## Point defects in crystals that contain yttrium: calculated gap between filled and empty levels and maximum atomic spin moment

For 14 point defects in crystals that contain yttrium, we calculated the gap between filled and empty levels and maximum atomic spin moment with PBEsol, using CP2K 2026.2, and the results are collected in the table below. All structures had previously been relaxed with r2SCAN, a different method from the one used for the properties.

| crystal | crystal structure | defect | gap between filled and empty levels (eV) | max. spin moment of an atom (μB) |
|---|---|---|---|---|
| YGa2InN4 | I-4 | Ca-doped, cell of 32 atoms | 0.00 | 0.24 |
| YClO | P4/nmm | Cl vacancy, cell of 23 atoms | 0.30 | 0.24 |
| Y2ZnNiO6 | R-3 | Al-doped, cell of 40 atoms | 0.00 | 0.26 |
| YScInN3 | Cm | C-doped, cell of 24 atoms | 0.00 | 0.40 |
| YScO3 | P2_1/m | Y vacancy, cell of 29 atoms | 0.40 | 0.44 |
| YAsO4 | I4_1/a | Hf-doped, cell of 24 atoms | 0.52 | 0.50 |
| YNbO4 | C2/c | Y-on-Nb antisite, cell of 24 atoms | 0.29 | 0.54 |
| Y2TaNbO8 | P2 | 12.5% N | 0.08 | 0.68 |
| Cs2LiYCl6 | Fm-3m | Cl vacancy, cell of 29 atoms | 0.57 | 0.71 |
| YAlO3 | R32 | 16.7% N | 0.36 | 0.79 |
| LuYTa2O8 | C2 | W-doped, cell of 24 atoms | 0.08 | 0.87 |
| Y3TaO7 | Cmcm | Mo-doped, cell of 44 atoms | 0.17 | 0.91 |
| YCuO2 | R-3m | Ti-doped, cell of 28 atoms | 0.04 | 0.93 |
| Cs2NaYF6 | Fm-3m | 16.7% S | 0.00 | 0.97 |

No clear connection between the gap between filled and empty levels and the maximum atomic spin moment emerges from these values.